Crystals of two elements: formation energy and density

For 12 crystals of two elements, the formation energy and density were calculated with SevenNet-l3i5+D3(BJ). The calculations were run in SevenNet, and the results are collected in the table below. The mean atomic mass requires no calculation of the crystal. It is fixed by the composition.

```json
[
  {"crystal": "HfO2", "structure": "CdI2 type", "formation energy (eV/atom)": -3.35, "mean atomic mass (u)": 70.16, "density (g/cm³)": 8.455},
  {"crystal": "TiO2", "structure": "P6_3/mmc", "formation energy (eV/atom)": -2.91, "mean atomic mass (u)": 26.62, "density (g/cm³)": 1.796},
  {"crystal": "Ge3N4", "structure": "I-43d", "formation energy (eV/atom)": -0.16, "mean atomic mass (u)": 39.13, "density (g/cm³)": 5.712},
  {"crystal": "ZrO2", "structure": "Pca2_1", "formation energy (eV/atom)": -3.39, "mean atomic mass (u)": 41.07, "density (g/cm³)": 5.878},
  {"crystal": "SnO2", "structure": "I-42d", "formation energy (eV/atom)": -1.31, "mean atomic mass (u)": 50.24, "density (g/cm³)": 3.765},
  {"crystal": "SiO2", "structure": "I-4m2", "formation energy (eV/atom)": -2.75, "mean atomic mass (u)": 20.03, "density (g/cm³)": 1.568},
  {"crystal": "GeO2", "structure": "P4_12_12", "formation energy (eV/atom)": -1.64, "mean atomic mass (u)": 34.88, "density (g/cm³)": 3.971},
  {"crystal": "WS2", "structure": "P6_3/mmc", "formation energy (eV/atom)": -0.97, "mean atomic mass (u)": 82.65, "density (g/cm³)": 7.835},
  {"crystal": "SrCl2", "structure": "fluorite", "formation energy (eV/atom)": -2.67, "mean atomic mass (u)": 52.84, "density (g/cm³)": 3.122},
  {"crystal": "ZnF2", "structure": "P6_222", "formation energy (eV/atom)": -2.16, "mean atomic mass (u)": 34.46, "density (g/cm³)": 2.481},
  {"crystal": "Ta2O5", "structure": "Cmmm", "formation energy (eV/atom)": -2.82, "mean atomic mass (u)": 63.13, "density (g/cm³)": 7.479},
  {"crystal": "Sc2Te3", "structure": "R-3m", "formation energy (eV/atom)": -1.21, "mean atomic mass (u)": 94.54, "density (g/cm³)": 5.578}
]
```

The table shows a tendency for the density to grow as the mean atomic mass grows. SrCl2 and Ge3N4 run against this tendency. SrCl2 has the higher mean atomic mass (52.84 u against 39.13 u), yet its density is lower (3.122 g/cm³ against 5.712 g/cm³). SrCl2 has the heavier atoms and yet the lower density. This follows from the volume per atom, which is 28.1 Å³ for SrCl2 against 11.4 Å³ for Ge3N4. Density equals mean atomic mass divided by volume per atom. The extra volume of SrCl2 more than offsets its heavier atoms.